## Results for the minimum direct gaps of crystals that contain selenium

Calculations with LAK in VASP gave the minimum direct gaps for 16 crystals that contain selenium, which are tabulated below. The crystal structures had been relaxed with r2SCAN before these calculations. The column for mean atomic mass followed from the composition alone and did not depend on the calculations.

| crystal | structure | minimum direct gap (eV) | mean atomic mass (u) |
|---|---|---|---|
| Pb3TeSe2 | P2/m | 0.79 | 151.19 |
| Pb8SeS7 | P2/m | 1.04 | 122.56 |
| Mg3Se2S | P-3m1 | 3.66 | 43.82 |
| TiCdCu2Se4 | I-42m | 0.93 | 75.41 |
| Mg2GeSnSe6 | R3 | 0.83 | 71.38 |
| ZnCd5Se3S3 | P3m1 | 1.47 | 80.04 |
| ZnCu2GeSe4 | I-42m | 0.38 | 72.62 |
| SnPb2Se3 | I4/mmm | 0.43 | 128.34 |
| CdHg2Se2S | Imm2 | 0.21 | 117.27 |
| ZrZnCu2Se4 | I-42m | 1.07 | 74.95 |
| Zn5PbSe3S3 | Cm | 2.40 | 72.27 |
| Rb2CdSeSO6 | R-3m | 4.33 | 44.58 |
| NaHSeO4 | P2_1/c | 4.47 | 23.85 |
| Cd2TeSe | P3m1 | 0.87 | 107.85 |
| Rb2Pd3Se4 | Fddd | 1.30 | 89.56 |
| Zn2CdHgTe2Se2 | Cmm2 | 0.77 | 107.11 |

- The extremes of the minimum direct gap were 4.47 eV for NaHSeO4 and 0.21 eV for CdHg2Se2S.
- The data showed a general tendency for the mean atomic mass to be lower where the minimum direct gap was larger.
- The comparison of Pb8SeS7 with ZnCu2GeSe4 ran counter to this: a minimum direct gap of 1.04 eV against 0.38 eV came with a mean atomic mass of 122.56 u against 72.62 u, so the mean atomic mass of Pb8SeS7 was higher.